Using PBE0@PBE as implemented in GPAW 26.7.0, we computed the band gaps of 15 crystals of three elements. The table below summarizes these values. Before these calculations, the structures had been relaxed with PBEsol. The mean atomic mass is included for reference and is obtained from the formula alone, not from the calculations.

| crystal | mean atomic mass (u) | band gap (eV) |
|---|---|---|
| Cd2TeSe (Cm) | 107.85 | 1.92 |
| Ca4Te3Se (Pm-3m) | 77.76 | 3.13 |
| NaInSe2 (R-3m) | 73.94 | 2.52 |
| GaIn2P3 (Imm2) | 65.38 | 2.27 |
| GePb2O6 (C2) | 64.78 | 1.95 |
| Al5Ga2As7 (C2) | 57.06 | 2.71 |
| AlBiO4 (P3_221) | 49.99 | 3.55 |
| Zn2CdO3 (P6_3mc) | 48.53 | 2.32 |
| CsNaF2 (P4/mmm) | 48.47 | 6.67 |
| Zr3HfO8 (P1) | 48.35 | 6.37 |
| Zr3HfO8 (P-42m) | 48.35 | 6.90 |
| Y2GaN3 (I4/mmm) | 48.26 | 2.49 |
| NaNbO3 (R3c) | 32.78 | 5.27 |
| AlAsO4 (P3_121) | 27.65 | 6.78 |
| LiPN2 (I-42d) | 16.48 | 5.81 |

Among these crystals, Zr3HfO8 (P-42m) has the largest band gap at 6.90 eV, while Cd2TeSe has the smallest at 1.92 eV. The band gap and the mean atomic mass largely run against each other, so a larger band gap mostly comes with a lower mean atomic mass. The trend does not hold for Ca4Te3Se and Zn2CdO3. Although the band gap of Ca4Te3Se, 3.13 eV, is larger than that of Zn2CdO3, 2.32 eV, its mean atomic mass is higher, at 77.76 u against 48.53 u.